## Calculated defect formation energy and maximum shift of a host atom of point defects in crystals that contain sulfur

Calculations with PET-OMat-S+D3(BJ), carried out in UPET, provided the defect formation energy and maximum shift of a host atom of the 15 point defects in crystals that contain sulfur given in the table.

<table>
<tr><th>crystal</th><th>crystal structure</th><th>defect</th><th>defect formation energy (eV)</th><th>max. shift of a host atom (Å)</th></tr>
<tr><td>Hf3SeS5</td><td>Cm</td><td>Hf vacancy (next to 4 S and 2 Se), cell of 26 atoms</td><td>6.810</td><td>1.02</td></tr>
<tr><td>Ga8Se7S</td><td>P3m1</td><td>H interstitial, cell of 49 atoms</td><td>0.844</td><td>0.48</td></tr>
<tr><td>ZnCd3S4</td><td>P3m1</td><td>Cd vacancy (site 3 of 3), −2.4% biaxial strain in the (0001) plane, cell of 31 atoms</td><td>3.176</td><td>0.31</td></tr>
<tr><td>TiSnSeS3</td><td>P3m1</td><td>S vacancy (site 3 of 3), cell of 23 atoms</td><td>2.401</td><td>0.30</td></tr>
<tr><td>Ga4SeS3</td><td>P3m1</td><td>Se vacancy, −2.4% biaxial strain in the (0001) plane, cell of 31 atoms</td><td>2.050</td><td>0.29</td></tr>
<tr><td>SbSI</td><td>Pnma</td><td>I-on-S antisite, cell of 24 atoms</td><td>0.706</td><td>0.26</td></tr>
<tr><td>Sb4Te3Se2S</td><td>–</td><td>Te-on-Se antisite (6-fold site), sheet, cell of 20 atoms</td><td>0.373</td><td>0.17</td></tr>
<tr><td>GaIn3Se3S</td><td>P3m1</td><td>In-on-Se antisite (site 3 of 3), cell of 32 atoms</td><td>2.540</td><td>0.17</td></tr>
<tr><td>Sb2TeSeS</td><td>R3m</td><td>Te-on-S antisite, cell of 35 atoms</td><td>0.765</td><td>0.16</td></tr>
<tr><td>In4Te2SeS</td><td>P3m1</td><td>In-on-Se antisite, cell of 32 atoms</td><td>2.514</td><td>0.16</td></tr>
<tr><td>Sb2S3</td><td>R-3m</td><td>Sb vacancy, +1.5% biaxial strain in the (0001) plane, cell of 34 atoms</td><td>0.648</td><td>0.15</td></tr>
<tr><td>Zn3Se2S</td><td>P3m1</td><td>Se-on-S antisite, cell of 24 atoms</td><td>0.382</td><td>0.10</td></tr>
<tr><td>Se5S</td><td>C2</td><td>S-on-Se antisite (site 2 of 3), cell of 36 atoms</td><td>0.017</td><td>0.08</td></tr>
<tr><td>NiPS3</td><td>C2/m</td><td>P-on-Ni antisite, cell of 30 atoms</td><td>1.220</td><td>0.06</td></tr>
<tr><td>In2SeS</td><td>R3m</td><td>S-on-Se antisite, cell of 28 atoms</td><td>−0.255</td><td>0.04</td></tr>
</table>

The highest defect formation energy in the table is found for the Hf vacancy in Hf3SeS5, at 6.810 eV, and the lowest for the S-on-Se antisite in In2SeS, at −0.255 eV. In general, a higher defect formation energy is accompanied by a larger maximum shift of a host atom.

This trend is not followed by the P-on-Ni antisite in NiPS3 and the Te-on-Se antisite in Sb4Te3Se2S. For the P-on-Ni antisite in NiPS3, the defect formation energy is 1.220 eV and the maximum shift of a host atom is 0.06 Å, while for the Te-on-Se antisite in Sb4Te3Se2S they are 0.373 eV and 0.17 Å. Thus the defect formation energy of the P-on-Ni antisite in NiPS3 is higher, but its maximum shift of a host atom is smaller. The tendency is also not followed by the In-on-Se antisite in GaIn3Se3S and the H interstitial in Ga8Se7S. A higher defect formation energy is computed for the In-on-Se antisite in GaIn3Se3S (2.540 eV) than for the H interstitial in Ga8Se7S (0.844 eV), whereas the maximum shift of a host atom of the In-on-Se antisite in GaIn3Se3S, 0.17 Å, is smaller than that of the H interstitial in Ga8Se7S, 0.48 Å. The defects are neutral, and their energies refer to atoms exchanged with the pure elements.